## Volume per atom and band gap for a set of crystals that contain indium

Calculated with AM05 in SIESTA 5.4.2, the volume per atom and band gap of 8 crystals that contain indium are collected in the table below.

```json
[
  {"crystal": "GaIn3Te4", "structure": "I-42m", "volume per atom (Å³)": 31.0, "band gap (eV)": 0.00},
  {"crystal": "AlGaIn2Te2Se2", "structure": "C2", "volume per atom (Å³)": 28.3, "band gap (eV)": 0.00},
  {"crystal": "Ga3InSbN3", "structure": "Cm", "volume per atom (Å³)": 19.0, "band gap (eV)": 0.00},
  {"crystal": "AlGaIn4N6", "structure": "P3", "volume per atom (Å³)": 14.1, "band gap (eV)": 0.48},
  {"crystal": "ZnIn2Te4", "structure": "I-4", "volume per atom (Å³)": 33.2, "band gap (eV)": 0.94},
  {"crystal": "ScAlGa3InN6", "structure": "Cm", "volume per atom (Å³)": 12.5, "band gap (eV)": 1.73},
  {"crystal": "In2Si2O7", "structure": "C2/m", "volume per atom (Å³)": 12.2, "band gap (eV)": 2.65},
  {"crystal": "Al4InN5", "structure": "R-3m", "volume per atom (Å³)": 9.2, "band gap (eV)": 2.69}
]
```

Where volume per atom is larger, band gap is usually smaller. Compare ZnIn2Te4 with Ga3InSbN3. The volume per atom of ZnIn2Te4 is larger (33.2 Å³ against 19.0 Å³), yet its band gap (0.94 eV) is larger than that of Ga3InSbN3 (0.00 eV). For the 5 entries that contain gallium, the mean band gap comes to 0.44 eV. For the rest it is 2.09 eV. Some of these crystals exist only on paper, and calculations like these do not tell which ones can be made.